The table lists the elastic constant C11, elastic constant C12, maximum zone-centre phonon frequency without LO shift and formation energy of 11 crystals of space group F-43m, which I calculated with MACE-MPA-0 in MACE 0.3.16.

\begin{tabular}{lrrrr}
\hline
crystal & C11 (GPa) & C12 (GPa) & max. phonon at Γ, no LO shift (cm⁻¹) & formation energy (eV/atom) \\
\hline
In2AuSb & 55.4 & 57 & 90.28 & 0.0538 \\
InCd2Pd & 56.6 & 75 & 123.10 & -0.1478 \\
NiCu2Sn & 117.6 & 127 & 191.01 & -0.0366 \\
Mn2CuPt & 125.5 & 148 & 204.47 & -0.0882 \\
LiCdPtSn & 93.5 & 77 & 281.47 & -0.4673 \\
TiTaNi4 & 299.6 & 157 & 392.07 & -0.2870 \\
LiGaIr4O8 & 126.1 & 100 & 456.42 & -0.9290 \\
ZnIn4CuO8 & 172.4 & 97 & 550.55 & -1.5023 \\
ScNbIr6B & 482.3 & 208 & 651.38 & -0.6648 \\
BaSrHfTaO6 & 290.3 & 87 & 696.37 & -3.2478 \\
Li5BiO & 51.2 & 11 & 751.36 & -0.8686 \\
\hline
\end{tabular}

The formation energy and the maximum zone-centre phonon frequency without LO shift tend to run against each other: a higher formation energy mostly comes with a lower maximum zone-centre phonon frequency without LO shift. ScNbIr6B and LiGaIr4O8 go against this. ScNbIr6B has the higher formation energy of the two (-0.6648 eV/atom against -0.9290 eV/atom), but its maximum zone-centre phonon frequency without LO shift of 651.38 cm⁻¹ is higher than the 456.42 cm⁻¹ of LiGaIr4O8. I find a further exception in ZnIn4CuO8 and Li5BiO. For ZnIn4CuO8 I get a formation energy of -1.5023 eV/atom and a maximum zone-centre phonon frequency without LO shift of 550.55 cm⁻¹, whereas Li5BiO, with the higher formation energy of -0.8686 eV/atom, has a maximum zone-centre phonon frequency without LO shift of 751.36 cm⁻¹, which is higher. The highest formation energy I found is that of In2AuSb (0.0538 eV/atom). The lowest formation energy is that of BaSrHfTaO6 (-3.2478 eV/atom).